## Crystals of three elements, with calculated formation energy, mean nearest-neighbour distance and maximum atomic spin moment

The table below lists the formation energy, mean nearest-neighbour distance and maximum atomic spin moment of 11 crystals of three elements, all calculated with PBE in VASP 6.6.1.

```
crystal            formation energy (eV/atom)  mean nearest-neighbour distance (Å)  max. spin moment of an atom (μB)
Mn5HgTe6 (P3m1)                       −0.0790                                2.767                              4.36
Mn2FeSn (Heusler)                      0.1138                                2.661                              2.94
FeNi2Pt (P4mm)                        −0.0724                                2.539                              2.81
CrFeNi2 (P4mm)                         0.0280                                2.464                              2.22
Co10NiPd (P3m1)                        0.0369                                2.460                              1.75
Fe3Bi3S8 (R-3m)                       −0.1933                                2.447                              3.54
AlCoNi (Cm)                           −0.3011                                2.426                              0.67
LaNdO3 (P3m1)                         −3.3786                                2.398                              2.80
SrMn2O3 (Cmmm)                        −1.8368                                2.068                              3.47
MnCoB2 (P2_1/m)                       −0.4044                                1.961                              1.62
FeHSe2 (Pnnm)                         −0.0956                                1.889                              0.81
```

The highest formation energy in the table belongs to Mn2FeSn (0.1138 eV/atom), and the lowest to LaNdO3 (−3.3786 eV/atom). Crystals with a larger mean nearest-neighbour distance tend to have a higher formation energy as well, although the trend is not without exceptions.

Mn5HgTe6 and Co10NiPd run counter to this tendency. Mn5HgTe6 has the larger mean nearest-neighbour distance of the two, 2.767 Å against 2.460 Å, but a lower formation energy, −0.0790 eV/atom against 0.0369 eV/atom. With mean nearest-neighbour distances of 2.426 Å and 2.398 Å, AlCoNi and LaNdO3 are nearly alike in this respect, but their formation energies, −0.3011 eV/atom and −3.3786 eV/atom, are clearly apart.